This table contains 10 sheets that contain germanium together with their ionisation energy, band gap and electron affinity, each calculated with HSE06@PBE as implemented in GPAW. The structures used in these calculations had previously been relaxed with rev-vdW-DF2.

```json
[
  {"crystal": "Ge2Sb2Se5", "form": "2 layers", "ionisation energy (eV)": 5.07, "band gap (eV)": 0.5, "electron affinity (eV)": 4.6},
  {"crystal": "Ge2IN", "form": "2 layers", "ionisation energy (eV)": 5.38, "band gap (eV)": 1.3, "electron affinity (eV)": 4.1},
  {"crystal": "Ge2BrN", "form": "2 layers", "ionisation energy (eV)": 5.48, "band gap (eV)": 1.4, "electron affinity (eV)": 4.1},
  {"crystal": "GeSnPCl", "form": "2 layers", "ionisation energy (eV)": 5.80, "band gap (eV)": 1.4, "electron affinity (eV)": 4.4},
  {"crystal": "Ge2PBr", "form": "2 layers", "ionisation energy (eV)": 5.72, "band gap (eV)": 1.6, "electron affinity (eV)": 4.1},
  {"crystal": "GeC", "form": "3 layers", "ionisation energy (eV)": 5.34, "band gap (eV)": 2.2, "electron affinity (eV)": 3.1},
  {"crystal": "GePbS3", "form": "2 layers", "ionisation energy (eV)": 6.42, "band gap (eV)": 2.7, "electron affinity (eV)": 3.7},
  {"crystal": "GePbO2", "form": "2 layers", "ionisation energy (eV)": 5.20, "band gap (eV)": 2.8, "electron affinity (eV)": 2.4},
  {"crystal": "GeSiO3", "form": "2 layers", "ionisation energy (eV)": 6.14, "band gap (eV)": 4.2, "electron affinity (eV)": 1.9},
  {"crystal": "TlGeF3", "form": "single layer", "ionisation energy (eV)": 7.12, "band gap (eV)": 5.5, "electron affinity (eV)": 1.6}
]
```

With 5.5 eV, the band gap of TlGeF3 is the largest in the set. With 0.5 eV, that of Ge2Sb2Se5 is the smallest. The electron affinity tends to decrease as the band gap increases: crystals whose band gap is larger mostly have a smaller electron affinity. GeSnPCl and Ge2IN do not follow this trend. GeSnPCl has the larger band gap (1.4 eV against 1.3 eV), but its electron affinity is larger (4.4 eV against 4.1 eV).